## Results for crystals of space group I-42m that contain sulfur: lattice parameter c and band gap

Calculations with WC in SIESTA provided the lattice parameter c and band gap of the 9 crystals of space group I-42m that contain sulfur collected in the following table. Unlike the other quantities, the mean atomic mass is determined by the formula alone and was not calculated. Computations of this nature leave open whether every one of these crystals can be produced, and a number of them remain theoretical.

| crystal | c (Å) | band gap (eV) | mean atomic mass (u) |
|---|---|---|---|
| HfZnAu2S4 | 11.1334 | 1.1 | 96 |
| NaAg2SbS4 | 10.2201 | 0.5 | 61 |
| ZnAu2SiS4 | 11.5858 | 0.5 | 77 |
| TiCu2HgS4 | 10.6478 | 0.5 | 63 |
| MnCu2SnS4 | 10.7744 | 0.0 | 54 |
| NiCu2SnS4 | 10.5697 | 0.0 | 54 |
| ZnAu2GeS4 | 11.6929 | 0.0 | 83 |
| Cu2HgSnS4 | 10.8726 | 0.0 | 72 |
| ZnAu2SnS4 | 11.7134 | 0.0 | 88 |

Of all the entries, ZnAu2SnS4 shows the largest lattice parameter c (11.7134 Å), while NaAg2SbS4 shows the smallest lattice parameter c (10.2201 Å). A higher mean atomic mass is, for the most part, accompanied by a larger lattice parameter c. HfZnAu2S4 and ZnAu2GeS4 do not follow the tendency. The mean atomic mass is 96 u for HfZnAu2S4 and 83 u for ZnAu2GeS4, so higher for HfZnAu2S4, while the lattice parameter c of HfZnAu2S4 (11.1334 Å) is smaller than that of ZnAu2GeS4 (11.6929 Å). Descending one group of the periodic table in a single element gives the series ZnAu2SiS4 11.5858 Å, ZnAu2GeS4 11.6929 Å, ZnAu2SnS4 11.7134 Å, along which the lattice parameter c increases throughout.